**Band gaps of crystals of space group I4mm that contain nitrogen**

Calculations with PBEsol in CP2K give the band gaps of the 8 crystals of space group I4mm that contain nitrogen shown in the table. All structures had been relaxed with PBE before these calculations were made. The mean atomic mass column is derived from the formula of each crystal, not calculated.

| crystal | mean atomic mass (u) | band gap (eV) |
|---|---|---|
| HfCrMoN3 | 61.4 | 0.00 |
| HfNbCrN3 | 60.9 | 0.00 |
| Lu2AlGa2N5 | 58.6 | 0.17 |
| LuScAlN3 | 48.2 | 0.00 |
| Y2AlGa2N5 | 41.4 | 0.32 |
| YScAlN3 | 33.8 | 0.32 |
| Sc2AlGa2N5 | 32.6 | 0.30 |
| ScAlGaN3 | 30.6 | 0.76 |

- For the 4 entries that contain gallium, the band gap averages 0.39 eV. For all other entries it averages 0.08 eV.
- Crystals with a larger band gap tend to have a lower mean atomic mass.
- The trend does not hold for every pair. Y2AlGa2N5 has the larger band gap (0.32 eV against 0.30 eV), yet its mean atomic mass is higher than that of Sc2AlGa2N5 (41.4 u against 32.6 u).